Each row of the table below is one of 17 crystals of space group P3m1. The columns give the minimum optical phonon frequency, mean nearest-neighbour distance and maximum zone-centre phonon frequency without LO shift, which we calculated with PBE in Quantum ESPRESSO.

| crystal | min. optical phonon at Γ (cm⁻¹) | mean nearest-neighbour distance (Å) | max. phonon at Γ, no LO shift (cm⁻¹) |
|---|---|---|---|
| ScCuTe2 | 65 | 2.6733 | 219.99 |
| InBN2 | 147 | 1.7122 | 1122.84 |
| In2PN | 60 | 2.2921 | 468.40 |
| AuSbTeSe | 30 | 2.9189 | 133.96 |
| MgZnCdTe3 | 30 | 2.7546 | 257.17 |
| In3As2P | 40 | 2.6280 | 292.43 |
| YGaN2 | 119 | 2.0435 | 612.28 |
| Al2GaInN4 | 84 | 1.9472 | 784.86 |
| Cd4SeS3 | 31 | 2.5854 | 277.34 |
| AlInP2 | 76 | 2.4330 | 402.27 |
| HfMoCN | 136 | 2.2009 | 696.58 |
| LiAuCl2 | -77 | 2.3849 | 330.02 |
| AlGa2As2P | 60 | 2.4316 | 414.58 |
| ZnBeO2 | 176 | 1.7319 | 826.43 |
| InCuTe2 | 27 | 2.6739 | 179.76 |
| CuSbTeSe | 14 | 2.6432 | 180.99 |
| MgCdS2 | 64 | 2.4954 | 315.11 |

- Looking down the mean nearest-neighbour distance column, we found the largest value for AuSbTeSe (2.9189 Å) and the smallest for InBN2 (1.7122 Å).
- The maximum zone-centre phonon frequency without LO shift and the mean nearest-neighbour distance tended to move in opposite directions. Crystals whose maximum zone-centre phonon frequency without LO shift was higher mostly had a mean nearest-neighbour distance that was smaller.
- The trend did not hold for every pair. MgZnCdTe3 had the higher maximum zone-centre phonon frequency without LO shift (257.17 cm⁻¹ against 180.99 cm⁻¹), yet its mean nearest-neighbour distance (2.7546 Å) was larger than that of CuSbTeSe (2.6432 Å).

We listed imaginary frequencies as negative numbers in this table. Wherever one appeared, the structure was not stable in the form we had computed. A calculation of this kind could not tell us whether all of these crystals can be made. Several of them exist only on paper.